Computed maximum shift of a host atom, density of states near the Fermi level and defect formation energy of point defects in crystals that contain bismuth

The table lists the maximum shift of a host atom, density of states near the Fermi level and defect formation energy of 7 point defects in crystals that contain bismuth, which we calculate with PBEsol in VASP.

```
crystal   crystal structure                                     defect  max. shift of a host atom (Å)  DOS within 0.4 eV of the Fermi level (states/eV per atom)  defect formation energy (eV)
TaBiSN2               P-6m2  N vacancy (4-fold site), cell of 29 atoms                            0.2                                                        0.2                         0.350
AuBiTe4                P2/m               Au vacancy, cell of 23 atoms                            0.3                                                        0.4                         0.719
GaInBiSb                R3m               Sb vacancy, cell of 27 atoms                            3.0                                                        0.3                         1.257
PdBi              NiAs type               Bi vacancy, cell of 31 atoms                            0.1                                                        0.5                         1.664
Sr4Bi3                I-43d          Bi interstitial, cell of 29 atoms                            0.4                                                        0.3                         2.676
RuBiO3                  R3c                O vacancy, cell of 29 atoms                            0.5                                                        0.6                         3.135
Rh2Bi          antifluorite               Bi vacancy, cell of 23 atoms                            1.0                                                        0.8                         3.394
```

- At 3.394 eV, the defect formation energy of the Bi vacancy in Rh2Bi exceeds that of every other crystal here, and at 0.350 eV, the defect formation energy of the N vacancy in TaBiSN2 falls below all the rest.
- Where the density of states near the Fermi level is higher, the defect formation energy is usually higher too.
- The Au vacancy in AuBiTe4 and the Bi interstitial in Sr4Bi3 run against this tendency: the Au vacancy in AuBiTe4 has the higher density of states near the Fermi level of the two (0.4 states/eV per atom against 0.3 states/eV per atom), yet its defect formation energy, 0.719 eV, is lower than that of the Bi interstitial in Sr4Bi3, 2.676 eV.

The defects are neutral, and their energies refer to atoms exchanged with the pure elements.